# Crystals of space group P3m1: density, mean nearest-neighbour distance and formation energy

This table holds calculated density, mean nearest-neighbour distance and formation energy for 8 crystals of space group P3m1. The method is PBEsol, the program Quantum ESPRESSO. The mean atomic mass follows directly from each formula.

```
crystal      density (g/cm³)  mean nearest-neighbour distance (Å)  formation energy (eV/atom)  mean atomic mass (u)
Al3SbP2                  3.2                                2.411                      -0.356                 44.11
ZrSi5C6                  3.7                                1.910                      -0.133                 25.31
Si4Ge2SnC                4.1                                2.285                       0.411                 48.54
GeC5                     4.8                                1.591                       0.742                 22.11
AlGa5PN5                 5.3                                1.972                      -0.574                 39.72
Zn3CdO4                  6.1                                1.985                      -1.322                 46.57
Cr5FeTe3Se3              7.0                                2.610                      -0.042                 77.96
Ta2VCN2                 12.4                                2.156                      -0.975                 75.48
```

Of all entries, Cr5FeTe3Se3 has the largest mean nearest-neighbour distance (2.610 Å) and GeC5 the smallest (1.591 Å). Crystals with a higher mean atomic mass mostly have a larger mean nearest-neighbour distance as well. Exceptions exist. For Ta2VCN2, the mean atomic mass is 75.48 u and the mean nearest-neighbour distance 2.156 Å, for Al3SbP2 they are 44.11 u and 2.411 Å, so the mean atomic mass of Ta2VCN2 is higher while its mean nearest-neighbour distance is smaller.